# Computed minimum direct gaps for crystals that contain titanium

Listed below are the minimum direct gaps of 11 crystals that contain titanium, as calculated in GPAW 26.7.0 with GLLB-SC. Structural relaxation had been carried out beforehand with HSE06, and the resulting structures were used without further change. It should be kept in mind that the mean atomic mass follows from the formula and is therefore not an outcome of the calculations.

```
crystal,mean atomic mass (u),minimum direct gap (eV)
Ba2TiSnO6 (Fm-3m),53.7,5.3
HfTiO4 (I-4m2),48.4,4.7
BaTiO3 (Amm2),46.6,4.8
CdTiO3 (I4/mcm),41.7,3.6
TiSnO4 (I-4m2),38.4,4.9
ZrTiO4 (I-4m2),33.8,4.7
TiZnO3 (I4/mcm),32.2,3.4
CaTiO3 (I4/mcm),27.2,4.4
TiO2 (Pnma),26.6,4.8
TiO2 (Fd-3m),26.6,5.8
TiO2 (I4_1/amd),26.6,4.6
```

No clear connection between the minimum direct gap and the mean atomic mass can be discerned in these data. Of the crystals in the table, TiO2 (Fd-3m) has the largest minimum direct gap (5.8 eV) and TiZnO3 the smallest (3.4 eV).